**Calculated distance to the site's neighbours and change in volume per atom of point defects in crystals that contain aluminium**

The table lists distance to the site's neighbours and change in volume per atom for 8 point defects in crystals that contain aluminium, calculated with r2SCAN in GPAW.

```
crystal      crystal structure                      defect  mean distance to neighbours (Å)  change in volume (%)
ZrAl3                   I4/mmm  In-doped, cell of 32 atoms                           2.9826                 1.159
Al3Ga3SbAs5               P3m1                    16.7% Ge                           2.5271                 0.935
AlGa7Pt4                 P-43m  Cd-doped, cell of 48 atoms                           2.7273                 0.743
Al3Ga2As5                  R3m  Si-doped, cell of 30 atoms                           2.4137                 0.227
Al2PN                     R-3m   C-doped, cell of 28 atoms                           2.1156                −0.145
Al2Cu                CdI2 type                    5.56% Zn                           2.7441                −0.328
LiAl                     Fd-3m                    3.12% Zn                           2.6700                −0.645
AlIn2SbAs2                P3m1                    12.5% Cd                           2.6535                −0.718
```

No clear relation between change in volume per atom and distance to the site's neighbours is seen in this table. Of all entries, In-doped ZrAl3 shows the largest distance to the site's neighbours (2.9826 Å) and C-doped Al2PN the smallest (2.1156 Å).